# Computed values of Young's modulus, formation energy and density for crystals that contain iridium

For 14 crystals that contain iridium, the table gives the Young's modulus, formation energy and density as calculated with PET-OMat-S in UPET.

| crystal | Young's modulus (GPa) | formation energy (eV/atom) | density (g/cm³) |
|---|---|---|---|
| IrTe2 (Pnnm) | 90.23 | −0.23 | 10.02 |
| IrTeS (Cm) | 110.45 | −0.25 | 9.27 |
| Pd7IrSi6Ge2 (Pm) | 145.90 | −0.52 | 8.44 |
| AlCuIr (P3m1) | 169.85 | −0.24 | 11.29 |
| Ir2SiGe (Pmn2_1) | 203.18 | −0.49 | 13.16 |
| SmScIr4 (F-43m) | 208.37 | −0.73 | 14.99 |
| LaMnFeIr2As12 (P-1) | 224.87 | −0.46 | 8.25 |
| Hf4CoIr7 (C2/m) | 244.38 | −0.65 | 17.82 |
| YIr2ReSi2 (Cmmm) | 244.51 | −0.66 | 11.93 |
| Mn6PtIr (P-6m2) | 246.84 | −0.20 | 12.68 |
| ZrTaIr2Si2 (Pmn2_1) | 258.30 | −0.96 | 12.69 |
| Co2RhIr (Pmm2) | 267.51 | 0.02 | 13.63 |
| RhIrWMo (Pmmm) | 397.52 | −0.25 | 15.96 |
| CoIr3W2 (R-3m) | 412.46 | 0.11 | 18.84 |

The highest Young's modulus in the table belongs to CoIr3W2, the lowest Young's modulus to IrTe2. In most cases, where the Young's modulus is higher, the density is higher too. Mn6PtIr and SmScIr4 depart from this pattern. The Young's modulus is higher for Mn6PtIr (246.84 GPa) than for SmScIr4 (208.37 GPa), yet the density of Mn6PtIr, at 12.68 g/cm³, is lower than the 14.99 g/cm³ found for SmScIr4. For Hf4CoIr7 and Mn6PtIr, the Young's modulus is almost the same (244.38 GPa and 246.84 GPa), while the density is 17.82 g/cm³ for the first and 12.68 g/cm³ for the second. The mean Young's modulus is 308.12 GPa for the 3 crystals that contain cobalt and 209.09 GPa for the others.